Each of the 9 crystals of three elements in the table was calculated with PBEsol in VASP 6.6.1, and the columns give the elastic constant C11 and volume per atom that came out.

| crystal | C11 (GPa) | volume per atom (Å³) |
|---|---|---|
| MgZnTe2 (R3m) | 67 | 30.601 |
| Ti3InGe (Pm-3m) | 259 | 20.277 |
| AlFe2Mo (Heusler) | 292 | 12.078 |
| AlIn2Sb3 (P-3m1) | 77 | 26.033 |
| La3InN (Pm-3m) | 143 | 25.968 |
| AlCu2Ru (Heusler) | 181 | 12.556 |
| Si4GeSn (I-4m2) | 152 | 22.561 |
| YInO3 (R3c) | 260 | 13.513 |
| KNa2As (Heusler) | 38 | 24.600 |

Among these crystals, AlFe2Mo has the smallest volume per atom, 12.078 Å³, while MgZnTe2 has the largest volume per atom, 30.601 Å³. Most crystals with a larger volume per atom show a lower elastic constant C11, but this holds as a tendency rather than a rule. The tendency does not hold for AlIn2Sb3 and KNa2As. The volume per atom of AlIn2Sb3 is larger, 26.033 Å³ compared with 24.600 Å³, but its elastic constant C11, 77 GPa, is higher than that of KNa2As, 38 GPa.